We calculated the band gaps of 11 crystals that contain calcium with LDA (VWN), running the calculations in FLEUR MaX-R8.1. The table gathers the results. Before these calculations, the crystal structures had been relaxed with a different method, r2SCAN. The mean atomic mass was not calculated in the usual sense. You can get it from the formula alone.

<table>
<tr><th>crystal</th><th>band gap (eV)</th><th>mean atomic mass (u)</th></tr>
<tr><td>CaF2 (fluorite)</td><td>6.950</td><td>26.02</td></tr>
<tr><td>Ca2NF (P-3m1)</td><td>1.439</td><td>28.29</td></tr>
<tr><td>CaCuO2 (P4/mmm)</td><td>0.000</td><td>33.91</td></tr>
<tr><td>Ca4P2O (I4/mmm)</td><td>1.136</td><td>34.04</td></tr>
<tr><td>CaCdF4 (P4/mmm)</td><td>3.944</td><td>38.08</td></tr>
<tr><td>CaLiGa (P-6m2)</td><td>0.000</td><td>38.91</td></tr>
<tr><td>CaSnO3 (R-3)</td><td>3.055</td><td>41.36</td></tr>
<tr><td>CaCd3F8 (Pm-3m)</td><td>3.373</td><td>44.11</td></tr>
<tr><td>CaCdO2 (P4/mmm)</td><td>0.294</td><td>46.12</td></tr>
<tr><td>CaGa2Se4 (I-4)</td><td>2.081</td><td>70.77</td></tr>
<tr><td>Ca4Bi2O (I4/mmm)</td><td>0.767</td><td>84.90</td></tr>
</table>

Knowing the band gap of a crystal in this table tells you little about its mean atomic mass. A mean band gap of 3.926 eV for the 4 crystals that contain fluorine stands against 1.048 eV for all the others. As a rule, band gaps from LDA (VWN) come out smaller than the measured ones.